Using PET-OMat-S in UPET 0.3.1, we calculated the in-plane Young's modulus and mean nearest-neighbour distance of 9 single layers, and the results are collected in the table below.

| crystal | in-plane Young's modulus (N/m) | mean nearest-neighbour distance (Å) |
|---|---|---|
| FeSbSe4 | 29 | 2.46 |
| Mo2Te2SeS | 86 | 2.55 |
| YBrO | 104 | 2.56 |
| GaIn5Te2Se3S | 45 | 2.61 |
| In6Te2Se3S | 43 | 2.68 |
| InCl | 11 | 2.85 |
| HfTe2 | 39 | 2.90 |
| SnSb2Te4 | 57 | 3.08 |
| PbSb2Te4 | 55 | 3.11 |

In this table, the in-plane Young's modulus does not rise or fall in any consistent way with the mean nearest-neighbour distance. The in-plane Young's modulus spans the range from 11 N/m for InCl to 104 N/m for YBrO.